**Crystals that contain arsenic and their Debye temperature, elastic constant C33 and volume per atom**

We consider here 11 crystals that contain arsenic, whose Debye temperature, elastic constant C33 and volume per atom were computed with PET-OMAD-S+D3(BJ) in UPET and are listed in the table that follows.

```
crystal     structure  elastic Debye temperature (K)  C33 (GPa)  volume per atom (Å³)
In2SbAs         P-4m2                          209.1         71                  30.3
Al2InSb2As      I-4m2                          240.4         76                  27.6
In4SbAs2P       P-42m                          227.3         79                  28.1
In2AsP          P-4m2                          256.1         87                  26.0
Al2SbAs         P-4m2                          317.4         92                  25.1
InAs         wurtzite                          225.1        106                  27.4
Al5As2P3        I-4m2                          434.7        114                  20.8
Ga7Sb2As5         R3m                          285.3        128                  23.5
Ga5As4P           R3m                          325.1        143                  21.5
AlAs         wurtzite                          351.5        145                  22.2
Ga6As5P          P3m1                          324.3        154                  21.5
```

There is a general tendency for the volume per atom to be smaller in those crystals whose elastic constant C33 is higher. Compare AlAs with Al5As2P3. With 145 GPa against 114 GPa, AlAs has a higher elastic constant C33, yet its volume per atom of 22.2 Å³ is larger than the 20.8 Å³ of Al5As2P3. The extremes of elastic constant C33 are found in Ga6As5P (154 GPa) and In2SbAs (71 GPa).